Surface energy, ionisation energy and band gap for a set of films with (100) faces that contain arsenic

This table covers 12 films with (100) faces that contain arsenic. For each, it gives the surface energy, ionisation energy and band gap, calculated with PBEsol in VASP.

\begin{tabular}{lrrrrr}
\hline
crystal & crystal structure & film & surface energy (J/m²) & ionisation energy (eV) & band gap (eV) \\
\hline
Al5As4P(100) & I-4 & 17.8 Å & 1.387 & 4.841 & 0.38 \\
Ga5Sb4As(100) & I-4 & 14.3 Å & 0.730 & 4.815 & 0.60 \\
Al5Sb3As2(100) & I-4m2 & 8.5 Å & 0.657 & 4.918 & 0.65 \\
NaMgAs(100) & P4/nmm & 10.9 Å & 0.653 & 4.242 & 0.77 \\
Ga3AsP2(100) & I-4m2 & 3.9 Å & 0.644 & 5.309 & 1.69 \\
GaInAs2(100) & Pmn2\_1 & 6.2 Å & 0.626 & 5.048 & 0.45 \\
BaCa2As2(100) & Cmc2\_1 & 4.6 Å & 0.626 & 3.177 & 0.79 \\
In3As2P(100) & Imm2 & 6.4 Å & 0.624 & 5.012 & 0.42 \\
Ga3SbAs2(100) & I-4m2 & 8.2 Å & 0.615 & 4.680 & 0.63 \\
Sr4As2O(100) & I4/mmm & 4.8 Å & 0.603 & 2.736 & 0.76 \\
NaZnAs(100) & P4/nmm & 4.1 Å & 0.511 & 3.266 & 0.48 \\
Ga2In3SbAs4(100) & Imm2 & 4.2 Å & 0.456 & 4.929 & 0.94 \\
\hline
\end{tabular}

The highest surface energy in the table belongs to Al5As4P(100) (1.387 J/m²). The lowest surface energy belongs to Ga2In3SbAs4(100) (0.456 J/m²). The surface energy does not follow the band gap in any clear way here. For the 3 crystals that contain phosphorus, the surface energy averages 0.885 J/m². The remaining crystals average 0.609 J/m².